### Calculated mean nearest-neighbour distance, Poisson's ratio, density and elastic constant C12 for crystals of three elements

The table lists the mean nearest-neighbour distance, Poisson's ratio, density and elastic constant C12 of 11 crystals of three elements, calculated with r2SCAN in VASP 6.6.1.

| crystal | mean nearest-neighbour distance (Å) | Poisson's ratio | density (g/cm³) | C12 (GPa) |
|---|---|---|---|---|
| BPO4 (I-4) | 1.4743 | 0.118 | 2.8 | -39.5 |
| Mg4AsBr5 (P-62m) | 2.6004 | 0.352 | 3.3 | 33.6 |
| RbPbBr3 (cubic perovskite) | 3.2032 | 0.322 | 4.3 | 6.5 |
| Cd6TeS5 (P31m) | 2.5693 | 0.369 | 4.9 | 47.9 |
| Ge2SiN4 (spinel) | 1.8498 | 0.192 | 5.8 | 177.1 |
| CsNbO3 (cubic perovskite) | 2.2323 | 0.225 | 6.5 | 98.0 |
| MgBi2O6 (P-42_1m) | 2.0601 | 0.309 | 7.6 | 118.6 |
| SiPbO3 (cubic perovskite) | 2.0015 | 0.252 | 9.3 | 191.0 |
| ScTaFe2 (Heusler) | 2.6443 | 0.271 | 9.8 | 95.2 |
| IrSbS (P2_13) | 2.4847 | 0.237 | 10.3 | 70.0 |
| PtIrSi (half-Heusler) | 2.4436 | 0.330 | 15.4 | 144.2 |

SiPbO3 shows the highest elastic constant C12 in the table (191.0 GPa). The lowest elastic constant C12 belongs to BPO4 (-39.5 GPa). Ranked by elastic constant C12, the crystals largely follow the same ranking in density, but the match is not exact. Ge2SiN4 is an exception to this: its elastic constant C12 is higher than that of IrSbS (177.1 GPa against 70.0 GPa), yet its density is lower (5.8 g/cm³ against 10.3 g/cm³). Averaged over the 3 crystals that contain silicon, the elastic constant C12 is 170.8 GPa. For the rest of the table the mean is 53.8 GPa.